Point defects in crystals that contain magnesium: calculated substitution energy and distance to the site's neighbours

Calculated values only: substitution energy and distance to the site's neighbours of 11 point defects in crystals that contain magnesium, obtained with MACE at the MACE-MPA-0 level.

```
crystal    crystal structure                      defect  substitution energy (eV)  mean distance to neighbours (Å)
Mg3CdO4                P-4m2  Al-doped, cell of 32 atoms                    -1.027                            1.819
Mg2Zn3O5                 R3m   N-doped, cell of 30 atoms                     4.499                            1.968
MgSiO3                   R-3  Li-doped, cell of 40 atoms                     1.493                            2.181
Mg2GeSnO6                 R3  In-doped, cell of 40 atoms                     1.734                            2.181
MgHg2Te2S               P3m1   V-doped, cell of 24 atoms                     1.833                            2.225
MgZn3O4                 P3m1  Se-doped, cell of 32 atoms                     3.454                            2.361
MgSnAs2                I-42d  Al-doped, cell of 32 atoms                    -0.665                            2.485
MgSe                wurtzite  Si-doped, cell of 72 atoms                     4.561                            2.575
MgTe                wurtzite  In-doped, cell of 36 atoms                     1.671                            2.936
Mg2SnSe3                Immm  Bi-doped, cell of 30 atoms                     0.554                            2.946
MgAl                    R-3m  Sn-doped, cell of 32 atoms                    -0.198                            3.104
```

- Plotted against each other, substitution energy and distance to the site's neighbours show no clear pattern for these crystals.
- N-doped Mg2Zn3O5 and Si-doped MgSe have nearly the same substitution energy (4.499 eV and 4.561 eV) but clearly different distances to the site's neighbours: 1.968 Å and 2.575 Å.
- The distance to the site's neighbours ranges from 1.819 Å for Al-doped Mg3CdO4 to 3.104 Å for Sn-doped MgAl.